Crystals of space group P3m1 compared by volume per atom and elastic constant C33

The volume per atom and elastic constant C33 of 14 crystals of space group P3m1 were calculated with SIESTA 5.4.2 at the LDA level and are collected in the table. Unlike the other columns, the mean atomic mass comes straight from the formula rather than from the calculations.

| crystal | mean atomic mass (u) | volume per atom (Å³) | C33 (GPa) |
|---|---|---|---|
| InAgAu3 | 162.7 | 19.4 | 203.97 |
| SnTeSe | 108.4 | 26.8 | 75.29 |
| InAlSb2 | 96.3 | 31.3 | 98.65 |
| Re2SeS3 | 91.3 | 17.0 | 78.37 |
| ScGaSb2 | 89.5 | 31.1 | 90.46 |
| Cd3TeS2 | 88.2 | 26.4 | 101.95 |
| Mg2HgAsP | 71.0 | 20.2 | 103.41 |
| MgCd2AsP | 71.0 | 20.4 | 112.09 |
| GeSnSe2S2 | 68.9 | 21.3 | 44.73 |
| Zr2SeS3 | 59.6 | 21.7 | 55.04 |
| AlInP2 | 50.9 | 22.6 | 159.31 |
| Mg2SeS | 39.9 | 24.1 | 69.22 |
| GaAlP2 | 39.7 | 20.1 | 185.60 |
| LiAlS2 | 24.5 | 19.0 | 68.25 |

The highest elastic constant C33 belongs to InAgAu3 (203.97 GPa), the lowest elastic constant C33 to GeSnSe2S2 (44.73 GPa). Knowing the elastic constant C33 of a crystal here says little about its mean atomic mass. The 3 crystals that contain indium have a mean elastic constant C33 of 153.98 GPa, against 89.49 GPa for the rest. Whether each of these crystals can actually be made is not something these calculations show. Some exist only on paper.